## Volume per atom and density for a set of crystals that contain oxygen

Here we list volume per atom and density for 7 crystals that contain oxygen. The calculations used BLYP+D3(BJ) and were run in the unnamed code.

```
crystal                    volume per atom (Å³)  density (g/cm³)
TiO2 (Pbcn)                               10.31              4.3
SnO2 (Pnnm)                               12.48              6.7
HfPbO3 (cubic perovskite)                 14.35             10.0
ZnO (wurtzite)                            12.14              5.6
TiO2 (C2/m)                               10.91              4.1
CdO (rock salt)                           13.34              8.0
TiO2 (P2_1/c)                              9.73              4.5
```

The table shows a trend. Where the density is higher, the volume per atom is mostly larger. TiO2 (P2_1/c) is an exception. Its density is higher than that of TiO2 (C2/m) (4.5 g/cm³ against 4.1 g/cm³). Yet its volume per atom is smaller: 9.73 Å³ against 10.91 Å³. Density is the mean atomic mass divided by the volume per atom. With mass in u and volume in Å³, multiply by 1.6605 to get g/cm³. Among these crystals, the density of HfPbO3 is highest, at 10.0 g/cm³. The density of TiO2 (C2/m) is lowest, at 4.1 g/cm³.